The following table holds calculated Young's modulus and elastic constant C13 for 11 crystals that contain tellurium. The calculations used PET-OMat-S+D3(BJ) and were run in UPET.

| crystal | Young's modulus (GPa) | C13 (GPa) |
|---|---|---|
| Zn4Te2SeS (P-42m) | 64.2 | 45.29 |
| BiAsTe2Se (R3m) | 52.3 | 27.86 |
| Zn2HgTe2Se (I-4m2) | 52.0 | 40.74 |
| Bi2Te3 (R-3m) | 46.5 | 33.79 |
| Bi6TeSe5 (P3m1) | 45.0 | 31.75 |
| GaIn3TeSeS2 (P3m1) | 40.8 | 12.95 |
| AlGa2InTe4 (P3m1) | 37.5 | 10.84 |
| CdHg4Te5 (I-4m2) | 37.5 | 35.61 |
| In2TeS (P3m1) | 35.4 | 14.67 |
| CsPt2Te3 (R-3m) | 33.4 | 14.32 |
| InTe (P-6m2) | 33.2 | 12.80 |

- A higher Young's modulus is, for the most part, accompanied by a higher elastic constant C13.
- BiAsTe2Se and CdHg4Te5 depart from this pattern. The Young's modulus is higher for BiAsTe2Se (52.3 GPa) than for CdHg4Te5 (37.5 GPa), yet the elastic constant C13 of BiAsTe2Se, at 27.86 GPa, is lower than the 35.61 GPa found for CdHg4Te5.
- No crystal here exceeds Zn4Te2SeS in Young's modulus, and none falls below InTe.